Maximum shift of a host atom and outward shift of the neighbours for a set of point defects in crystals that contain carbon

The table lists the maximum shift of a host atom and outward shift of the neighbours of 16 point defects in crystals that contain carbon, calculated with PET-MAD-S 1.6 in UPET.

| crystal | crystal structure | defect | max. shift of a host atom (Å) | mean outward shift of neighbours (Å) |
|---|---|---|---|---|
| LiC6 | P6/mmm | C vacancy, −3% biaxial strain in the (0001) plane, cell of 41 atoms | 1.25 | 0.02 |
| Si4Ge3C | P-43m | Ge vacancy, cell of 31 atoms | 0.43 | -0.39 |
| Si4GeC3 | P-43m | C vacancy, cell of 31 atoms | 0.38 | 0.05 |
| Si3GeSn2C4 | P3m1 | Si vacancy (next to 4 C), cell of 39 atoms | 0.36 | 0.29 |
| Hf2Ta2NbC5 | R3m | C vacancy (next to 3 Hf and 3 Nb), cell of 29 atoms | 0.14 | 0.10 |
| HfTa2C3 | Immm | Hf vacancy, cell of 29 atoms | 0.12 | 0.02 |
| SiC | R3m | C vacancy (site 4 of 5), cell of 39 atoms | 0.11 | 0.05 |
| NbAlWC | P-6m2 | W vacancy, cell of 31 atoms | 0.08 | -0.05 |
| TiNb2AlC2 | P3m1 | Nb vacancy (site 1 of 4), cell of 47 atoms | 0.07 | -0.02 |
| Nb2CN | P-3m1 | C vacancy, +2% biaxial strain in the (0001) plane, cell of 35 atoms | 0.06 | 0.03 |
| BAsC2 | Pmm2 | C-on-B antisite, +1% biaxial strain in the (100) plane, cell of 32 atoms | 0.06 | -0.06 |
| Hf2TiCN2 | Imm2 | Ti-on-Hf antisite (site 2 of 2), cell of 30 atoms | 0.05 | -0.03 |
| Zr3CN2 | C2/m | N vacancy (site 3 of 3), cell of 23 atoms | 0.05 | 0.04 |
| Zr6CN5 | P-3m1 | N vacancy (site 2 of 3), cell of 35 atoms | 0.05 | 0.05 |
| ZrHf4C5 | R-3m | Zr-on-Hf antisite (site 2 of 2), cell of 30 atoms | 0.01 | 0.01 |
| TaNbC | C2/m | Ta-on-Nb antisite, +1.5% biaxial strain in the (11-20) plane, cell of 24 atoms | 0.01 | -0.01 |

In this table, outward shift of the neighbours and maximum shift of a host atom show no clear relation. The Si vacancy in Si3GeSn2C4 has the largest outward shift of the neighbours in the table, 0.29 Å. The Ge vacancy in Si4Ge3C has the smallest outward shift of the neighbours, -0.39 Å.